Below you will find minimum direct gap and formation energy of 16 crystals of space group P-3m1 that contain chlorine. The numbers come from PBEsol calculations run in VASP.

<table>
<tr><th>crystal</th><th>minimum direct gap (eV)</th><th>formation energy (eV/atom)</th></tr>
<tr><td>Cs3BrCl2</td><td>4.5</td><td>-1.957</td></tr>
<tr><td>Na2CuCl3</td><td>1.6</td><td>-1.290</td></tr>
<tr><td>Rb2CuAsCl6</td><td>1.5</td><td>-1.191</td></tr>
<tr><td>Cs2ScAgCl6</td><td>2.8</td><td>-1.846</td></tr>
<tr><td>KTlCl2</td><td>3.5</td><td>-1.449</td></tr>
<tr><td>Cs3As2Cl9</td><td>2.4</td><td>-1.391</td></tr>
<tr><td>Cs3P2Cl9</td><td>2.0</td><td>-1.317</td></tr>
<tr><td>Rb2CuSbCl6</td><td>1.8</td><td>-1.249</td></tr>
<tr><td>CsRbCl2</td><td>4.9</td><td>-1.966</td></tr>
<tr><td>Cs2ScAuCl6</td><td>2.1</td><td>-1.715</td></tr>
<tr><td>Cs2ScCuCl6</td><td>1.7</td><td>-1.839</td></tr>
<tr><td>Na2InCl3</td><td>2.8</td><td>-1.464</td></tr>
<tr><td>Rb2LiRhCl6</td><td>1.7</td><td>-1.509</td></tr>
<tr><td>NaAgCl2</td><td>1.5</td><td>-1.124</td></tr>
<tr><td>K3BrCl2</td><td>4.5</td><td>-1.937</td></tr>
<tr><td>K2AuCl3</td><td>1.3</td><td>-1.226</td></tr>
</table>

Of all the crystals listed, CsRbCl2 has the largest minimum direct gap (4.9 eV) and K2AuCl3 the smallest (1.3 eV). Sorting by formation energy mostly sorts by minimum direct gap in reverse: crystals with a higher formation energy generally show a smaller minimum direct gap. Cs3As2Cl9 and Cs2ScCuCl6 are a case where it does not hold. Cs3As2Cl9 has -1.391 eV/atom for formation energy and Cs2ScCuCl6 has -1.839 eV/atom, yet the minimum direct gap of Cs3As2Cl9 is larger, at 2.4 eV against 1.7 eV.